Calculated bulk modulus, formation energy and shear modulus are given for 7 crystals of space group Immm that contain tin, using SevenNet-0 as implemented in SevenNet 0.13.0.

| crystal | bulk modulus (GPa) | formation energy (eV/atom) | shear modulus (GPa) |
|---|---|---|---|
| Mn5CoSn6 | 81 | −0.030 | 40 |
| HfSiSn2O8 | 194 | −2.305 | 87 |
| SiGe2SnO8 | 197 | −1.837 | 103 |
| SiGeSn2O8 | 215 | −1.836 | 107 |
| ZrSi2SnO8 | 230 | −2.421 | 117 |
| TiSi2SnO8 | 231 | −2.411 | 128 |
| HfSi2SnO8 | 245 | −2.491 | 125 |

The data show a tendency for formation energy to be lower where bulk modulus is higher. This does not hold for SiGeSn2O8 and HfSiSn2O8: SiGeSn2O8 has the higher bulk modulus (215 GPa against 194 GPa), but its formation energy is higher (−1.836 eV/atom against −2.305 eV/atom). Formation energy decreases monotonically along TiSi2SnO8 −2.411 eV/atom, ZrSi2SnO8 −2.421 eV/atom, HfSi2SnO8 −2.491 eV/atom, where a single element moves down its group.